Using VASP 6.6.1 at the SCAN level, we calculated the gap between filled and empty levels and maximum atomic spin moment of 13 point defects in crystals that contain titanium. The values are listed below. Each crystal structure was first relaxed with PBEsol, and the calculations were then performed on the relaxed structures.

```
crystal,crystal structure,defect,gap between filled and empty levels (eV),max. spin moment of an atom (μB)
Hf3TiO8,I-42m,"F interstitial, cell of 25 atoms",1.8,0.47
SrTiO3,cubic perovskite,"H interstitial, cell of 41 atoms",1.0,0.35
TiGeO3,–,"Li-doped, sheet, cell of 30 atoms",1.0,0.33
ZrHfTi2O8,Pm,"Sb-doped, cell of 24 atoms",0.8,0.24
HfTiO4,Pmc2_1,"Hf vacancy, cell of 23 atoms",0.6,0.86
BaTiB2O6,R-3,"Sb-doped, cell of 40 atoms",0.4,0.31
MgTiB2O6,R-3,"B vacancy, cell of 39 atoms",0.3,0.61
HfTi3O8,P2,"Ti vacancy (site 1 of 3), cell of 23 atoms",0.1,0.68
Sr2HfTiO6,I4/m,8.33% N,0.0,0.54
Ba2HfTiO6,Pmm2,16.7% N,0.0,0.59
Ba2TiSnO6,Fm-3m,"Ba vacancy, cell of 29 atoms",0.0,0.14
TiSiO4,C2,"Ta-doped, cell of 36 atoms",0.0,0.21
MgTiO3,R-3,"Cu-doped, cell of 40 atoms",0.0,0.67
```

The Hf vacancy in HfTiO4 has the largest maximum atomic spin moment in the table, at 0.86 μB, whereas the smallest maximum atomic spin moment belongs to the Ba vacancy in Ba2TiSnO6, at 0.14 μB. In this table there is no clear relation between the maximum atomic spin moment and the gap between filled and empty levels. Averaged over the 6 crystals that contain hafnium, the maximum atomic spin moment is 0.56 μB. The remaining crystals average 0.37 μB.